PBE calculations in VASP supplied the band gaps of the 7 crystals that contain fluorine in the following table. Mean atomic masses were obtained from the formulae rather than computed.

```
crystal         structure  band gap (eV)  mean atomic mass (u)
CrPbF3   cubic perovskite           0.00                  63.2
TaF3            ReO3 type           0.00                  59.5
LaNbF3             P6/mmm           0.00                  57.8
MnF2               P6/mmm           0.52                  31.0
MnF2                 P3m1           3.02                  31.0
NaF             CsCl type           5.64                  21.0
LiF             rock salt           8.94                  13.0
```

Sorting the table by mean atomic mass shows the band gap decreasing for the most part.